This table holds calculated density of states near the Fermi level and volume per atom for 10 crystals that contain zinc. The method is PBEsol, and the program is GPAW 26.7.0. Mean atomic mass comes from the formula, not from the calculations.

| crystal | mean atomic mass (u) | DOS within 0.2 eV of the Fermi level (states/eV per atom) | volume per atom (Å³) |
|---|---|---|---|
| Li5Zn2 (R-3m) | 23.64 | 0.4 | 15.74 |
| Mn3Zn (I4/mmm) | 57.55 | 0.9 | 11.81 |
| Zn3AsP (Cmme) | 60.41 | 0.2 | 18.74 |
| CaZn2SbN (Pmmm) | 61.32 | 0.3 | 17.39 |
| ZnNi (R-3m) | 62.04 | 0.7 | 11.62 |
| Zn2Cr3Au (P-3m1) | 80.62 | 0.9 | 14.66 |
| ZnTe (NiAs type) | 96.49 | 0.3 | 22.73 |
| ZnPbTeSe (Fmmm) | 119.79 | 0.3 | 27.12 |
| ZnAgPt2 (P4/mmm) | 140.85 | 0.3 | 14.85 |
| ZnHg3 (I4/mmm) | 166.79 | 0.3 | 20.79 |

Crystals with a larger volume per atom mostly have a lower density of states near the Fermi level. Against this tendency, the volume per atom of ZnPbTeSe exceeds that of Zn3AsP (27.12 Å³ against 18.74 Å³), while its density of states near the Fermi level is higher: 0.3 states/eV per atom against 0.2 states/eV per atom.